# Calculated change in volume per atom and distance to the site's neighbours of point defects in crystals that contain arsenic

Please find below the change in volume per atom and distance to the site's neighbours of 9 point defects in crystals that contain arsenic, which I calculated with PET-OMat-S+D3(BJ) in UPET.

| crystal | crystal structure | defect | change in volume (%) | mean distance to neighbours (Å) |
|---|---|---|---|---|
| Ca2AsI | P3m1 | 11.1% Sn | 1.6 | 3.05 |
| Al3CuAs2Se2 | P-4m2 | Sn-doped, cell of 32 atoms | 1.9 | 2.65 |
| AlGaSbAs | P3m1 | 12.5% O | -1.7 | 2.32 |
| Al2AsP | R3m | Ge-doped, +0.5% biaxial strain in the (0001) plane, cell of 28 atoms | 0.0 | 2.43 |
| AlGaInAs3 | P3m1 | 11.1% Si | 0.0 | 2.43 |
| Al2In3As3P2 | R3m | Cd-doped, cell of 30 atoms | 0.0 | 2.55 |
| In3AsP2 | P3m1 | Ru-doped, cell of 24 atoms | -2.8 | 2.31 |
| Ga6AsP5 | P3m1 | 20% Si | 1.5 | 2.44 |
| Ga2InAs3 | P3m1 | Sn-doped, cell of 36 atoms | 1.2 | 2.69 |

The distance to the site's neighbours and the change in volume per atom tend to rise together: crystals with a larger distance to the site's neighbours mostly show a larger change in volume per atom. An exception can be seen in Ca2AsI with 11.1% Sn, whose distance to the site's neighbours (3.05 Å) is larger than that of Sn-doped Al3CuAs2Se2 (2.65 Å), while its change in volume per atom (1.6 %) is smaller than that of Sn-doped Al3CuAs2Se2 (1.9 %). In the table, Ca2AsI with 11.1% Sn has the largest distance to the site's neighbours and Ru-doped In3AsP2 the smallest distance to the site's neighbours, with values of 3.05 Å and 2.31 Å respectively.